Table of lattice parameter c, volume per atom, density and band gap for crystals of space group Cmm2 that contain oxygen

For 7 crystals of space group Cmm2 that contain oxygen, the lattice parameter c, volume per atom, density and band gap were calculated with AM05 using VASP 6.6.1. The values are given below.

```
crystal     c (Å)  volume per atom (Å³)  density (g/cm³)  band gap (eV)
ZrHfTi2O8  6.1700                 11.45             5.96            2.3
Ta2MoO8    3.8893                 13.81             6.40            1.4
Nb2MoO8    3.9447                 13.91             4.45            1.3
V2MoO8     4.1369                 13.15             3.74            0.9
IrW2MoO8   5.5680                 10.97             9.89            0.0
IrRuW2O8   5.6476                 10.87            10.04            0.0
TiIrW2O8   5.6918                 10.89             9.35            0.0
```

In terms of lattice parameter c, ZrHfTi2O8 comes out on top with 6.1700 Å, and Ta2MoO8 at the bottom with 3.8893 Å. Volume per atom and lattice parameter c run roughly against each other: the crystals with a larger volume per atom mostly have a smaller lattice parameter c.

An exception is found for ZrHfTi2O8 and IrRuW2O8: ZrHfTi2O8 has the larger volume per atom of the two (11.45 Å³ against 10.87 Å³), yet its lattice parameter c is larger (6.1700 Å against 5.6476 Å). The series V2MoO8 4.1369 Å, Nb2MoO8 3.9447 Å, Ta2MoO8 3.8893 Å differs only in one element, taken from successive rows of the same group. The lattice parameter c falls steadily along it.